For 9 point defects in crystals that contain hafnium, the change in volume per atom, substitution energy and distance to the site's neighbours given below were calculated with r2SCAN using VASP.

```
crystal   crystal structure                      defect  change in volume (%)  substitution energy (eV)  mean distance to neighbours (Å)
HfBe2                P6/mmm  Ga-doped, cell of 36 atoms                   1.1                      -0.9                             2.25
HfZn2           cubic Laves  In-doped, cell of 24 atoms                   2.2                       0.3                             2.68
ZrHfCN                 P3m1  Ti-doped, cell of 36 atoms                  -0.8                       0.6                             2.26
HfTaC2               P4/mmm   P-doped, cell of 32 atoms                   2.9                       1.5                             2.45
Hf8N5                 P-4m2   C-doped, cell of 26 atoms                   0.7                       1.6                             2.24
HfVSi                P4/nmm  Al-doped, cell of 24 atoms                   0.9                       1.7                             2.68
ZrHfN2                 R-3m  Mo-doped, cell of 28 atoms                  -1.0                       3.1                             2.33
HfN               rock salt  Ga-doped, cell of 32 atoms                  -0.7                       4.5                             2.17
HfTi2CN2               Imm2  Pb-doped, cell of 30 atoms                   4.1                       8.3                             2.37
```

Of the crystals listed, Pb-doped HfTi2CN2 has the highest substitution energy (8.3 eV) and Ga-doped HfBe2 the lowest substitution energy (-0.9 eV). The table shows no clear relation between distance to the site's neighbours and substitution energy. For the 5 crystals that contain nitrogen, the mean substitution energy is 3.6 eV, against 0.7 eV for the others.

Each defect is neutral, and its energy assumes that atoms are exchanged with the pure elements.